The values below are calculated with MACE-MPA-0 in MACE 0.3.16 and cover the maximum shift of a host atom, defect formation energy and outward shift of the neighbours of 18 tantalum vacancies.

```
crystal   crystal structure                                      defect  max. shift of a host atom (Å)  defect formation energy (eV)  mean outward shift of neighbours (Å)
KTaO3      cubic perovskite                Ta vacancy, cell of 39 atoms                           0.12                        17.264                                   0.1
TaNbO5                   Cm                Ta vacancy, cell of 27 atoms                           1.32                        13.046                                  -0.1
ZrTa3C4              P2_1/m  Ta vacancy (site 2 of 3), cell of 31 atoms                           0.11                         4.941                                   0.1
HfTa4C5                C2/m  Ta vacancy (site 2 of 2), cell of 29 atoms                           0.11                         4.573                                   0.1
Ta2Nb4C3                 Cm  Ta vacancy (site 2 of 2), cell of 26 atoms                           0.08                         4.444                                   0.1
TaNbC2                 R-3m                Ta vacancy, cell of 27 atoms                           0.08                         4.271                                   0.1
ScTaMo4               F-43m                Ta vacancy, cell of 23 atoms                           0.03                         4.157                                   0.0
TiTaAlC               P-3m1                Ta vacancy, cell of 31 atoms                           0.07                         4.001                                   0.0
TaWMo2              Heusler                Ta vacancy, cell of 31 atoms                           0.03                         3.812                                   0.0
Ta6CN2                P-31m                Ta vacancy, cell of 26 atoms                           0.09                         2.994                                   0.0
TaAlSiC                 R3m                Ta vacancy, cell of 27 atoms                           0.64                         2.620                                   0.1
Ta2AsP                P-6m2                Ta vacancy, cell of 35 atoms                           0.09                         2.227                                  -0.1
Ta3B4                  Immm  Ta vacancy (7-fold site), cell of 34 atoms                           0.08                         1.769                                   0.0
TiTaRu2             Heusler                Ta vacancy, cell of 31 atoms                           0.11                         1.605                                   0.0
TaVN2                 P-6m2                Ta vacancy, cell of 35 atoms                           0.14                         1.524                                   0.1
TaN                   P-62m  Ta vacancy (3-fold site), cell of 35 atoms                           0.23                         1.489                                   0.0
Ta5Si3               I4/mcm  Ta vacancy (4-fold site), cell of 31 atoms                           0.16                         1.346                                  -0.2
TaW2N3                P-6m2                Ta vacancy, cell of 23 atoms                           0.07                         0.970                                   0.0
```

The maximum shift of a host atom and the outward shift of the neighbours show no clear relation in this table. For the 3 crystals that contain niobium, we find a mean maximum shift of a host atom of 0.49 Å. The remaining crystals average 0.14 Å.

All defects are neutral, and their energies refer to atoms exchanged with the pure elements.